# Computed maximum shift of a host atom, defect formation energy and outward shift of the neighbours for a set of fluorine vacancies in crystals that contain fluorine

For 19 fluorine vacancies in crystals that contain fluorine, the maximum shift of a host atom, defect formation energy and outward shift of the neighbours were calculated with SevenNet-0 using SevenNet. The results are given in the table below.

```
crystal    crystal structure                                                                              defect  max. shift of a host atom (Å)  defect formation energy (eV)  mean outward shift of neighbours (Å)
CaF2                fluorite                                                         F vacancy, cell of 47 atoms                            0.2                         6.087                                 0.175
SrCa2F6               I4/mmm                                          F vacancy (10-fold site), cell of 35 atoms                            0.3                         6.074                                −0.046
AlF3                    Cmcm                                           F vacancy (site 1 of 4), cell of 23 atoms                            0.3                         5.955                                 0.122
LuYF6                  Fm-3m                                                         F vacancy, cell of 31 atoms                            0.2                         5.831                                 0.065
LiF                   I4/mmm                F vacancy, −1.6% biaxial strain in the (001) plane, cell of 31 atoms                            0.2                         5.821                                 0.129
Na2LiF3                P-3m1                                 F vacancy (next to 3 Li and 3 Na), cell of 23 atoms                            0.2                         5.555                                 0.134
Sc3C2F                 P-3m1                                                         F vacancy, cell of 23 atoms                            0.0                         5.388                                 0.024
LaH2F                 P6/mmm                                                         F vacancy, cell of 31 atoms                            0.1                         5.375                                 0.078
RbKMg2F6              P4/mmm                                           F vacancy (site 1 of 3), cell of 29 atoms                            0.1                         5.275                                 0.131
Y3SiF5                 P-62m                                           F vacancy (2-fold site), cell of 26 atoms                            0.2                         5.272                                 0.117
MgF2                  rutile                F vacancy, +1.5% biaxial strain in the (001) plane, cell of 23 atoms                            0.3                         5.162                                 0.195
Ca3PbF8                Pm-3m                                                         F vacancy, cell of 23 atoms                            0.3                         5.151                                −0.059
K3CO3F                  R-3c                                                         F vacancy, cell of 31 atoms                            0.1                         5.099                                 0.109
LuF3                   P-3c1                                  F vacancy (next to 6 F and 3 Lu), cell of 23 atoms                            0.7                         5.026                                −0.462
KBe2BO3F2                R32                                                         F vacancy, cell of 35 atoms                            0.5                         4.943                                 0.540
AgHF2                   R-3m                                                         F vacancy, cell of 31 atoms                            0.5                         3.410                                −0.014
RbCdF3      cubic perovskite                                                         F vacancy, cell of 39 atoms                            0.2                         3.246                                 0.049
MgHgF4                  Cmmm  F vacancy (2-fold site), −0.8% biaxial strain in the (100) plane, cell of 23 atoms                            0.3                         2.856                                 0.233
NaAuF4                I4/mcm                                                         F vacancy, cell of 23 atoms                            0.2                         2.290                                 0.148
```

The largest outward shift of the neighbours in the set belonged to the F vacancy in KBe2BO3F2, at 0.540 Å, while the F vacancy in LuF3 had the smallest outward shift of the neighbours, at −0.462 Å. A comparison of the outward shift of the neighbours with the defect formation energy revealed no systematic connection for these crystals. A mean outward shift of the neighbours of 0.260 Å was found for the 3 crystals that contain potassium, against 0.056 Å for the others. All defects were neutral, and their energies refer to atoms exchanged with the pure elements.